For 13 crystals that contain oxygen, we calculated the net spin moments per atom with PBE, using GPAW 26.7.0. The results are collected in the table. The column with the mean atomic mass was not calculated in the simulations but taken from the formula of each crystal.

```
crystal    structure  net moment per atom (μB)  mean atomic mass (u)
NaCrO2          C2/m                      0.00                    27
YCrO3           R-3c                      0.00                    38
MnGeO3           R-3                      0.00                    35
CuSO4         Pmn2_1                      0.15                    27
HfNbRu2O8       C2/m                      0.16                    50
KRuO4         I4_1/a                      0.17                    34
VSnO4         I4_1md                      0.17                    39
Ba2RuPbO6       C2/m                      0.18                    68
CaRu2SnO6        R32                      0.24                    46
VO2             C2/m                      0.33                    28
La2FeBiO6      P-6m2                      0.42                    64
CaFe4HgO8        R3m                      0.57                    42
CoPO4         P3_121                      0.67                    26
```

The net spin moment per atom and the mean atomic mass vary here without any evident relation to each other.